### Calculated mean nearest-neighbour distance and surface energy for films with (100) faces that contain indium

This table covers 9 films with (100) faces that contain indium. For each, the mean nearest-neighbour distance and surface energy were computed with PET-MAD-S 1.6. UPET 0.3.1 was used.

| crystal | crystal structure | film | mean nearest-neighbour distance (Å) | surface energy (J/m²) |
|---|---|---|---|---|
| YSc2InN4(100) | I-4m2 | 11.5 Å | 2.236 | 1.1 |
| GaInN2(100) | Pmn2_1 | 8.4 Å | 1.954 | 1.5 |
| InAu3(100) | Pmmn | 7.1 Å | 2.941 | 0.7 |
| GaIn4Sb5(100) | Imm2 | 9.1 Å | 2.752 | 0.5 |
| BaIn4(100) | I4/mmm | 7.4 Å | 3.107 | 0.6 |
| InCuSe2(100) | Pmn2_1 | 6.2 Å | 2.425 | 0.4 |
| InTe(100) | I4/mcm | 12.9 Å | 2.997 | 0.2 |
| Sc5InN6(100) | C2/m | 4.8 Å | 2.116 | 3.3 |
| In3As2N(100) | I-4m2 | 8.1 Å | 2.380 | 0.6 |

At the top of the range in mean nearest-neighbour distance stands BaIn4(100), with 3.107 Å. At the bottom stands GaInN2(100), with 1.954 Å. A tendency is seen between surface energy and mean nearest-neighbour distance. Where the surface energy is higher, the mean nearest-neighbour distance is mostly smaller. One exception is BaIn4(100) compared with InCuSe2(100): BaIn4(100) has the higher surface energy of the two (0.6 J/m² against 0.4 J/m²), yet its mean nearest-neighbour distance is larger (3.107 Å against 2.425 Å).